Table of change in volume per atom, distance to the site's neighbours and density of states near the Fermi level for point defects in crystals that contain silver

Here we collect the change in volume per atom, distance to the site's neighbours and density of states near the Fermi level of 6 point defects in crystals that contain silver. The values come from calculations with LDA, run in SIESTA.

| crystal | crystal structure | defect | change in volume (%) | mean distance to neighbours (Å) | DOS within 0.4 eV of the Fermi level (states/eV per atom) |
|---|---|---|---|---|---|
| MgAgSb | half-Heusler | S-doped, cell of 24 atoms | -1.389 | 2.74 | 0.187 |
| CuAg5Sn2 | P2_1/m | 25% Bi | 2.401 | 2.98 | 0.245 |
| AlAgTe2 | R-3m | Bi-doped, cell of 28 atoms | 0.458 | 2.91 | 0.368 |
| AlAgSb4O12 | P2/m | 12.5% Sn | -1.044 | 2.08 | 0.135 |
| Ag2AuSn | P3m1 | 25% Cd | 2.866 | 3.05 | 0.312 |
| In4Ag3 | Amm2 | 6.25% Cd | -0.889 | 3.02 | 0.321 |

The smallest distance to the site's neighbours belongs to AlAgSb4O12 with 12.5% Sn (2.08 Å). The largest belongs to Ag2AuSn with 25% Cd (3.05 Å). The change in volume per atom and the distance to the site's neighbours tend to rise together. A larger change in volume per atom usually goes with a larger distance to the site's neighbours. An exception is CuAg5Sn2 with 25% Bi. Its change in volume per atom of 2.401 % is larger than the -0.889 % of In4Ag3 with 6.25% Cd. Its distance to the site's neighbours of 2.98 Å is smaller than the 3.02 Å of In4Ag3 with 6.25% Cd.